## Maximum zone-centre phonon frequency without LO shift and mean nearest-neighbour distance for a set of crystals of space group P-6m2 that contain oxygen

All the values in the table below come from calculations, not measurements: rigid-ion Morse in LAMMPS 22 Jul 2025 was used to work out the maximum zone-centre phonon frequency without LO shift and mean nearest-neighbour distance of 14 crystals of space group P-6m2 that contain oxygen.

```
crystal,"max. phonon at Γ, no LO shift (cm⁻¹)",mean nearest-neighbour distance (Å)
Ca3ZnO4,677.80,2.2167
Sc2ZnGeO6,838.82,1.9125
SnSiO4,1046.17,1.6855
Sc2ZnSiO6,985.32,1.8672
Ca2ZnO3,696.74,2.2197
Sc2ZnSnO6,751.86,2.0006
ZnAl2SnO6,819.03,1.9188
TiSiO4,1065.75,1.6521
MgZnO2,631.89,2.0092
BaCaO2,555.68,2.5271
Sc2CoSnO6,748.34,2.0043
SrCaO2,579.24,2.4682
LiScO2,749.68,2.0681
CaZnO2,660.24,2.2088
```

The mean nearest-neighbour distance ranges from 1.6521 Å for TiSiO4 up to 2.5271 Å for BaCaO2. The maximum zone-centre phonon frequency without LO shift and the mean nearest-neighbour distance tend to move in opposite directions in this table, although not without exception. Compare Ca2ZnO3 with MgZnO2. Although Ca2ZnO3 has the higher maximum zone-centre phonon frequency without LO shift of the two (696.74 cm⁻¹ and 631.89 cm⁻¹), its mean nearest-neighbour distance of 2.2197 Å is larger than the 2.0092 Å of MgZnO2. The series Sc2ZnSiO6 1.8672 Å, Sc2ZnGeO6 1.9125 Å, Sc2ZnSnO6 2.0006 Å changes just one element, going down a group of the periodic table. At each step, the mean nearest-neighbour distance increases.